The table below lists the calculated mean nearest-neighbour distance, maximum atomic spin moment and maximum zone-centre phonon frequency without LO shift of 9 crystals that contain silicon, obtained with LDA in VASP 6.6.1. Only the mean atomic mass was obtained without calculation, simply from the formula.

```
crystal      structure  mean nearest-neighbour distance (Å)  mean atomic mass (u)  max. spin moment of an atom (μB)  max. phonon at Γ, no LO shift (cm⁻¹)
Co2Si     antifluorite                                 2.24                    49                               0.1                                   444
VCo2Si         Heusler                                 2.40                    49                               0.7                                   338
FeCo2Si        Heusler                                 2.38                    50                               2.5                                   335
MnCo2Si        Heusler                                 2.39                    50                               2.8                                   334
CrCo2Si        Heusler                                 2.39                    49                               1.9                                   331
FeCoRuSi         F-43m                                 2.45                    61                               2.6                                   322
TiSi2         fluorite                                 2.53                    35                               0.0                                   313
CoSi         CsCl type                                 2.37                    44                               0.2                                   286
Co2RuSi        Heusler                                 2.44                    62                               1.1                                   268
```

At the top of the range stands MnCo2Si, with a maximum atomic spin moment of 2.8 μB. At the bottom stands TiSi2, with 0.0 μB. Maximum atomic spin moment and mean atomic mass tend to move together here, a larger maximum atomic spin moment mostly coming with a higher mean atomic mass. Against the tendency, MnCo2Si combines a larger maximum atomic spin moment than Co2RuSi (2.8 μB against 1.1 μB) with a mean atomic mass that is lower (50 u against 62 u).